**Results for crystals of space group C2/m that contain selenium: density and mean nearest-neighbour distance**

The values of density and mean nearest-neighbour distance shown here for 15 crystals of space group C2/m that contain selenium were obtained from calculations with LDA, run in CP2K. The mean atomic mass in the table comes from the formula of each crystal rather than from the calculations.

| crystal | density (g/cm³) | mean nearest-neighbour distance (Å) | mean atomic mass (u) |
|---|---|---|---|
| Sn6Te3Se2S | 6.5 | 2.96 | 107.09 |
| Bi2Sb2Te3Se3 | 7.2 | 2.89 | 128.12 |
| Bi2Te2Se | 8.2 | 2.88 | 150.43 |
| Cd2TeSe | 7.4 | 2.81 | 107.85 |
| Sb2Te2Se | 6.6 | 2.80 | 115.54 |
| Ge7TeSe6 | 6.1 | 2.76 | 79.27 |
| Na2CdSnSe4 | 5.3 | 2.75 | 74.12 |
| Mg6ZnSnSe8 | 4.8 | 2.71 | 60.11 |
| Mg6ZnGeSe8 | 4.7 | 2.69 | 57.23 |
| GeSn3Se8 | 6.1 | 2.62 | 88.38 |
| As2Te2Se | 6.3 | 2.61 | 96.80 |
| TiSnSe4 | 5.9 | 2.57 | 80.41 |
| CrAsSe3 | 5.7 | 2.48 | 72.77 |
| Ga2Se5 | 5.4 | 2.42 | 76.33 |
| CrPSe4 | 5.0 | 2.27 | 66.48 |

In mean nearest-neighbour distance, the table spans from CrPSe4, at 2.27 Å, up to Sn6Te3Se2S, at 2.96 Å. In most pairs of crystals, the one with the higher density also has the larger mean nearest-neighbour distance. The comparison of As2Te2Se with Na2CdSnSe4 runs against the tendency: the density of As2Te2Se is higher (6.3 g/cm³ against 5.3 g/cm³), whereas its mean nearest-neighbour distance is smaller (2.61 Å against 2.75 Å). The series As2Te2Se 2.61 Å, Sb2Te2Se 2.80 Å, Bi2Te2Se 2.88 Å differs in a single element, taken from successive rows of one group, and its mean nearest-neighbour distance grows with every step.

It is worth remembering that LDA usually underestimates volumes slightly, and the densities therefore come out slightly high. Calculations of this kind do not show whether all of these crystals can be made, and some of them exist only on paper.